Crystals of three elements: calculated minimum direct gap and effective hole mass

For 9 crystals of three elements I calculated the minimum direct gap and effective hole mass with SCAN in VASP. The results are in the table that follows. All structures used here had already been relaxed with r2SCAN+D3(BJ).

| crystal | structure | minimum direct gap (eV) | hole mass (mₑ) |
|---|---|---|---|
| GaB5N6 | P-62m | 4.36 | 0.934 |
| W2MoS6 | Cm | 1.15 | 0.803 |
| GeSn2Se6 | C2/m | 0.49 | 0.423 |
| Sn3Se4S2 | P3m1 | 1.24 | 0.634 |
| HgPbTe2 | R3m | 0.78 | 0.402 |
| WMo3S8 | Pmm2 | 1.67 | 0.715 |
| MgSn5O6 | P4mm | 1.64 | 1.312 |
| W2Se3S | C2/m | 1.51 | 0.837 |
| MgSn5O6 | Cm | 1.49 | 0.793 |

Crystals with a larger effective hole mass tend to have a larger minimum direct gap as well, though not in every case. One exception is W2MoS6: its effective hole mass is larger than that of WMo3S8 (0.803 mₑ against 0.715 mₑ), yet its minimum direct gap is smaller (1.15 eV against 1.67 eV). No crystal in the table exceeds MgSn5O6 (P4mm) in effective hole mass (1.312 mₑ), and none falls below HgPbTe2 (0.402 mₑ).